# Bromine-doped crystals: substitution energy and distance to the site's neighbours

Each row of the table is one of 13 bromine-doped crystals, and the columns give the substitution energy and distance to the site's neighbours. These numbers were not measured but calculated, with MACE-MPA-0 in MACE 0.3.16.

```
crystal      crystal structure                             defect  substitution energy (eV)  mean distance to neighbours (Å)
ThN                  rock salt         Br-doped, cell of 32 atoms                       3.4                           2.8025
YCI                          –  Br-doped, sheet, cell of 24 atoms                      −0.7                           2.9565
CaO                  rock salt         Br-doped, cell of 32 atoms                       4.3                           2.6762
Cd3Hg3Se4S2               P3m1         Br-doped, cell of 36 atoms                      −0.3                           3.0203
HfS2                         –  Br-doped, sheet, cell of 36 atoms                      −0.3                           2.8332
AlN                   wurtzite         Br-doped, cell of 72 atoms                       4.5                           2.3810
Cu2ZnSnSe4               I-42m         Br-doped, cell of 32 atoms                       0.1                           2.7503
SnS2                         –  Br-doped, sheet, cell of 36 atoms                      −0.5                           2.9316
InCuSe2                  I-42d         Br-doped, cell of 32 atoms                       0.3                           2.8328
AlAs               zinc blende         Br-doped, cell of 54 atoms                       0.4                           2.7868
CdGeP2                   I-42d         Br-doped, cell of 32 atoms                       0.0                           2.8543
MoS2                         –  Br-doped, sheet, cell of 36 atoms                       0.7                           2.6539
Mg4Te2SeS                   Pm         Br-doped, cell of 32 atoms                       0.3                           2.9450
```

The substitution energy spans a range from −0.7 eV for Br-doped YCI up to 4.5 eV for Br-doped AlN. These are the lowest and highest values in the table. There is a tendency in the table: where the distance to the site's neighbours is larger, the substitution energy is usually lower. It is a tendency, not a strict law, so some crystals may not follow it. Br-doped Mg4Te2SeS does not follow this pattern. Its distance to the site's neighbours of 2.9450 Å is larger than the 2.8332 Å of Br-doped HfS2, yet its substitution energy, 0.3 eV, is higher than that of Br-doped HfS2 (−0.3 eV). Looking only at the distance to the site's neighbours, we could hardly tell Br-doped CaO (2.6762 Å) from Br-doped MoS2 (2.6539 Å). Their substitution energy, however, is clearly different, with 4.3 eV for Br-doped CaO and 0.7 eV for Br-doped MoS2.

We treat the defects as neutral, and we give their energies for an exchange of atoms with the pure elements.